## Results for crystals of two elements, maximum zone-centre phonon frequency without LO shift, minimum optical phonon frequency and formation energy

I calculated the maximum zone-centre phonon frequency without LO shift, minimum optical phonon frequency and formation energy of 9 crystals of two elements with MACE-MPA-0 in MACE. The results are in the table.

```
crystal             max. phonon at Γ, no LO shift (cm⁻¹)  min. optical phonon at Γ (cm⁻¹)  formation energy (eV/atom)
ScH2 (fluorite)                                   1226.2                            991.8                       -0.74
LaAl6 (Pm-3m)                                      466.4                           -139.8                        0.60
Si9Ge (I-4)                                        414.5                            147.4                        0.00
Ir2Si (P6_3/mmc)                                   319.1                           -181.2                       -0.30
HfSi (Cmmm)                                        306.6                             29.9                       -0.44
Co2Cu (P-3m1)                                      246.5                            106.2                        0.07
Fe3Au (Cu3Au type)                                 217.7                            109.7                        0.14
Ir5Re3 (Pmm2)                                      179.9                             79.0                       -0.14
NbPt2 (Immm)                                       176.8                             89.5                       -0.71
```

LaAl6 has the highest formation energy in the table (0.60 eV/atom). The lowest formation energy belongs to ScH2 (-0.74 eV/atom). Across these crystals, the formation energy says little about the minimum optical phonon frequency. Read any negative phonon frequency in the table as imaginary. An imaginary frequency means the structure is not stable in this form.